The distance to the site's neighbours and change in volume per atom of chromium-doped crystals

The table below lists the distance to the site's neighbours and change in volume per atom of 7 chromium-doped crystals, which we calculate with r2SCAN in the unnamed code.

```
crystal    crystal structure                      defect  mean distance to neighbours (Å)  change in volume (%)
Ni                       fcc  Cr-doped, cell of 27 atoms                            2.470                  0.95
InN                 wurtzite  Cr-doped, cell of 48 atoms                            1.903                 -1.05
Ge                   diamond  Cr-doped, cell of 54 atoms                            2.453                  0.14
V2CoNiSi2              P-4m2  Cr-doped, cell of 24 atoms                            2.589                  0.11
GaN              zinc blende  Cr-doped, cell of 54 atoms                            1.954                  0.20
PbTiO3                  P4mm  Cr-doped, cell of 40 atoms                            1.894                 -1.27
HfO2                P4_2/nmc  Cr-doped, cell of 24 atoms                            1.835                 -2.48
```

The distance to the site's neighbours and the change in volume per atom largely go together: a larger distance to the site's neighbours usually comes with a larger change in volume per atom. The tendency does not hold for Cr-doped V2CoNiSi2 and Cr-doped GaN. With 2.589 Å against 1.954 Å, Cr-doped V2CoNiSi2 has the larger distance to the site's neighbours, yet its change in volume per atom is smaller: 0.11 % against 0.20 %. Cr-doped V2CoNiSi2 has the largest distance to the site's neighbours in the table, 2.589 Å, and Cr-doped HfO2 has the smallest, 1.835 Å.